Calculated density, mean nearest-neighbour distance and formation energy of crystals of space group P-6m2

Calculated values of density, mean nearest-neighbour distance and formation energy for 8 crystals of space group P-6m2 are collected in the table. The calculations used rev-vdW-DF2 in VASP 6.6.1. Only the formula is needed for the mean atomic mass, so this column is not a calculated result.

\begin{tabular}{lrrrr}
\hline
crystal & density (g/cm³) & mean atomic mass (u) & mean nearest-neighbour distance (Å) & formation energy (eV/atom) \\
\hline
MoTeS & 6.6 & 85 & 2.5779 & -0.57 \\
WSbF & 10.0 & 108 & 2.5954 & -0.14 \\
TaNbW2Se8 & 8.3 & 106 & 2.5755 & -0.68 \\
WPF & 8.6 & 78 & 2.4169 & -0.43 \\
NbWSe2S2 & 7.0 & 83 & 2.5112 & -0.89 \\
CuAgSi4N6 & 4.7 & 31 & 1.7510 & -0.58 \\
WSbCl & 9.0 & 114 & 2.6946 & 0.17 \\
WAsF & 9.7 & 93 & 2.4893 & -0.39 \\
\hline
\end{tabular}

A tendency is clear: where the mean atomic mass is higher, the mean nearest-neighbour distance is mostly larger too. Against the trend, the mean nearest-neighbour distance of TaNbW2Se8 (2.5755 Å) is smaller than that of MoTeS (2.5779 Å), even though the mean atomic mass of TaNbW2Se8 is higher, 106 u against 85 u. Step by step down the group, the mean nearest-neighbour distance goes up: WPF 2.4169 Å, WAsF 2.4893 Å, WSbF 2.5954 Å.